Table contents: birefringence and effective hole mass of 6 crystals of space group P-3m1, from PBE calculations performed with Quantum ESPRESSO 7.5.

\begin{tabular}{lrr}
\hline
crystal & birefringence, extraordinary less ordinary index & hole mass (mₑ) \\
\hline
CsTlBr2 & -0.003 & 1.7 \\
Mg2ZnO3 & -0.021 & 1.1 \\
Sr2H3I & -0.051 & 0.3 \\
Sc2InN3 & -0.045 & 0.4 \\
CsTlI2 & -0.037 & 1.3 \\
Y2O3 & -0.048 & 0.9 \\
\hline
\end{tabular}

In most cases the effective hole mass is larger where the birefringence is higher. Mg2ZnO3 deviates from this trend: its birefringence (-0.021) exceeds that of CsTlI2 (-0.037), yet its effective hole mass (1.1 mₑ) is smaller than that of CsTlI2 (1.3 mₑ). The effective hole mass ranges from 0.3 mₑ for Sr2H3I to 1.7 mₑ for CsTlBr2.